# Crystals of space group R3 that contain sulfur: density and lattice parameter a

Below are the density and lattice parameter a for 10 crystals of space group R3 that contain sulfur, calculated with Stillinger-Weber as implemented in LAMMPS. The mean atomic mass given in the table is derived from the formula alone.

```
crystal     mean atomic mass (u)  density (g/cm³)  a (Å)
Hg6Se5S                   135.87             8.17   7.40
Hg3SeS2                   124.14             7.90   7.26
Cd6TeSeS4                  84.11             5.23   7.32
ZnCd5S6                    68.32             4.74   7.06
Zn5CdSe4S2                 68.28             5.02   6.92
Zn3TeS2                    64.64             4.68   6.97
Zn3Se2S                    64.36             4.89   6.84
Zn6TeSeS4                  60.59             4.60   6.85
Zn2CdS3                    56.56             4.38   6.82
Zn3SeS2                    56.54             4.47   6.75
```

On the whole, a higher density goes along with a higher mean atomic mass in this set. This does not hold for Zn5CdSe4S2 and ZnCd5S6: the density of Zn5CdSe4S2 is higher (5.02 g/cm³ compared with 4.74 g/cm³), but its mean atomic mass is lower, 68.28 u against 68.32 u. Even with heavier atoms, ZnCd5S6 is less dense than Zn5CdSe4S2, because the atoms in ZnCd5S6 take up more room (24.0 Å³ per atom against 22.6 Å³). Density is mean atomic mass divided by volume per atom, so the volume difference is what decides it.

Whether all of these crystals can actually be made is not something these calculations can answer, and some have so far existed only on paper.